Crystals that contain lutetium: elastic constant C11, elastic constant C13, basal-plane lattice thermal conductivity at 300 K and elastic constant C33

Listed below are 12 crystals that contain lutetium with their elastic constant C11, elastic constant C13, basal-plane lattice thermal conductivity at 300 K and elastic constant C33. These are calculated values, obtained with PBEsol in VASP.

\begin{tabular}{lrrrrr}
\hline
crystal & structure & C11 (GPa) & C13 (GPa) & basal-plane lattice thermal conductivity at 300 K (W/(m K)) & C33 (GPa) \\
\hline
RbLuTe2 & R-3m & 58 & 19 & 2.43 & 54.9 \\
RbLuSe2 & R-3m & 78 & 24 & 3.39 & 75.3 \\
LuBi2BrO4 & P4/mmm & 175 & 35 & 8.80 & 85.9 \\
LuBi2IO4 & P4/mmm & 169 & 37 & 6.83 & 87.5 \\
RbLuS2 & R-3m & 95 & 27 & 5.49 & 91.5 \\
LuBi2ClO4 & P4/mmm & 181 & 34 & 8.39 & 94.8 \\
LaLuO3 & P3m1 & 225 & 91 & 4.10 & 158.7 \\
LuCuS2 & P3m1 & 155 & 54 & 7.77 & 160.0 \\
LuScInN3 & I4mm & 372 & 116 & 13.44 & 327.5 \\
LaLuO3 & P-6m2 & 144 & 53 & 9.31 & 334.3 \\
Lu2InN3 & P-3m1 & 360 & 94 & 15.81 & 343.8 \\
LuPO4 & I4\_1/amd & 294 & 104 & 13.29 & 381.8 \\
\hline
\end{tabular}

Crystals with a higher basal-plane lattice thermal conductivity at 300 K tend, on the whole, to have a higher elastic constant C33 as well. An exception can be seen in LuBi2BrO4, whose basal-plane lattice thermal conductivity at 300 K (8.80 W/(m K)) is higher than that of LaLuO3 (P3m1) (4.10 W/(m K)), while its elastic constant C33 (85.9 GPa) is lower than that of LaLuO3 (P3m1) (158.7 GPa).

Taking separately the 3 crystals that contain rubidium, I find a mean basal-plane lattice thermal conductivity at 300 K of 3.77 W/(m K), compared with 9.75 W/(m K) for the other crystals. Of the crystals in the table, Lu2InN3 has the highest basal-plane lattice thermal conductivity at 300 K, at 15.81 W/(m K), and RbLuTe2 has the lowest basal-plane lattice thermal conductivity at 300 K, at 2.43 W/(m K). In the series RbLuS2 5.49 W/(m K), RbLuSe2 3.39 W/(m K), RbLuTe2 2.43 W/(m K), where only one element changes down a group of the periodic table, the basal-plane lattice thermal conductivity at 300 K falls at each step. Whether each of these crystals can be made is not something these calculations reveal, and a number of them exist only on paper.